Crystals of space group R-3m: calculated maximum atomic spin moments

Using GPAW, we computed the maximum atomic spin moments of 8 crystals of space group R-3m at the LDA level. The results are listed in the table. Prior to these calculations, the crystal structures were relaxed with rev-vdW-DF2. The mean atomic mass is determined by the composition and is therefore not an outcome of the calculations.

| crystal | max. spin moment of an atom (μB) | mean atomic mass (u) |
|---|---|---|
| NiI2 | 1.2 | 104.16 |
| CuCl2 | 0.5 | 44.82 |
| CoCl2 | 2.4 | 43.28 |
| NiCl2 | 1.4 | 43.20 |
| MnCl2 | 4.3 | 41.95 |
| Li2Co3F8 | 2.6 | 26.36 |
| Li2Ni3F8 | 1.7 | 26.30 |
| Li2Mn3F8 | 4.4 | 25.44 |

In general, the mean atomic mass decreases as the maximum atomic spin moment increases, so that a larger maximum atomic spin moment mostly goes with a lower mean atomic mass. Comparing MnCl2 and Li2Ni3F8 shows a deviation from this behaviour, since MnCl2 combines a larger maximum atomic spin moment (4.3 μB against 1.7 μB) with a mean atomic mass that is higher (41.95 u against 26.30 u). For the 3 crystals that contain nickel, we obtain a mean maximum atomic spin moment of 1.4 μB, while the rest average 2.8 μB.